Calculated minimum direct gap and effective electron mass of crystals that contain boron

The following values of minimum direct gap and effective electron mass were obtained from PBEsol calculations in GPAW for 8 crystals that contain boron. The crystal structures had been relaxed with r2SCAN before these calculations. The mean atomic mass is given by the formula of each crystal and does not come from the calculations.

| crystal | minimum direct gap (eV) | electron mass (mₑ) | mean atomic mass (u) |
|---|---|---|---|
| B2PN (P-4m2) | 0.466 | 0.279 | 17 |
| InBN2 (P3m1) | 0.880 | 0.176 | 38 |
| LiPbBO4 (I-4) | 1.833 | 0.616 | 41 |
| B3SbAsP (P3m1) | 1.533 | 0.312 | 43 |
| SnPbB2O6 (R-3) | 3.804 | 0.524 | 44 |
| CuBSeS (P-4) | 1.702 | 0.496 | 46 |
| GaBSbAs (R3m) | 0.856 | 0.291 | 69 |
| Al2B3Sb5 (C2) | 1.263 | 0.302 | 70 |

The effective electron mass is largest for LiPbBO4, at 0.616 mₑ, and smallest for InBN2, at 0.176 mₑ. As a general tendency, the minimum direct gap is larger where the effective electron mass is larger. The tendency does not hold for every pair. For B2PN, the effective electron mass is larger than for InBN2 (0.279 mₑ and 0.176 mₑ), but the minimum direct gap is smaller (0.466 eV and 0.880 eV).